The following table contains calculated net spin moment per atom, density of states near the Fermi level and density for 17 crystals of two elements. The calculations used PBE as implemented in VASP 6.6.1. The mean atomic mass is not a result of the calculations. It follows from the chemical formula.

<table>
<tr><th>crystal</th><th>net moment per atom (μB)</th><th>DOS within 0.2 eV of the Fermi level (states/eV per atom)</th><th>density (g/cm³)</th><th>mean atomic mass (u)</th></tr>
<tr><td>HoAs (rock salt)</td><td>1.92</td><td>8.57</td><td>8.04</td><td>120</td></tr>
<tr><td>CoO (rock salt)</td><td>1.44</td><td>2.05</td><td>6.51</td><td>37</td></tr>
<tr><td>FeSe (rock salt)</td><td>1.62</td><td>1.92</td><td>6.53</td><td>67</td></tr>
<tr><td>Ni3Pd5 (Cmm2)</td><td>0.50</td><td>1.62</td><td>10.62</td><td>89</td></tr>
<tr><td>Ni2Pt (CdI2 type)</td><td>0.53</td><td>1.59</td><td>13.49</td><td>104</td></tr>
<tr><td>AlCo3 (Cu3Au type)</td><td>0.96</td><td>1.56</td><td>7.42</td><td>51</td></tr>
<tr><td>FePt5 (P-3m1)</td><td>0.61</td><td>1.25</td><td>18.85</td><td>172</td></tr>
<tr><td>Co5Ru3 (P-6m2)</td><td>1.01</td><td>1.09</td><td>10.15</td><td>75</td></tr>
<tr><td>Fe4Pd3 (R-3m)</td><td>1.75</td><td>0.99</td><td>9.36</td><td>78</td></tr>
<tr><td>FeCo9 (P-6m2)</td><td>1.66</td><td>0.95</td><td>8.94</td><td>59</td></tr>
<tr><td>Mn3Al (I4/mmm)</td><td>0.41</td><td>0.92</td><td>6.34</td><td>48</td></tr>
<tr><td>Fe2As (P4/nmm)</td><td>1.10</td><td>0.92</td><td>7.96</td><td>62</td></tr>
<tr><td>VAu4 (I4/m)</td><td>0.40</td><td>0.89</td><td>16.22</td><td>168</td></tr>
<tr><td>MnSi (P6_3/mmc)</td><td>1.22</td><td>0.79</td><td>4.03</td><td>42</td></tr>
<tr><td>Fe7Co (P2/m)</td><td>2.30</td><td>0.79</td><td>8.14</td><td>56</td></tr>
<tr><td>FeSi (NiAs type)</td><td>0.42</td><td>0.72</td><td>6.09</td><td>42</td></tr>
<tr><td>FeGe (NiAs type)</td><td>0.81</td><td>0.50</td><td>7.81</td><td>64</td></tr>
</table>

No clear relation between the density of states near the Fermi level and the net spin moment per atom is apparent in the table. The largest and smallest values of the net spin moment per atom are those of Fe7Co (2.30 μB) and VAu4 (0.40 μB). Among the crystals, the 5 that contain cobalt average 1.47 μB in net spin moment per atom, against 0.94 μB for the remainder.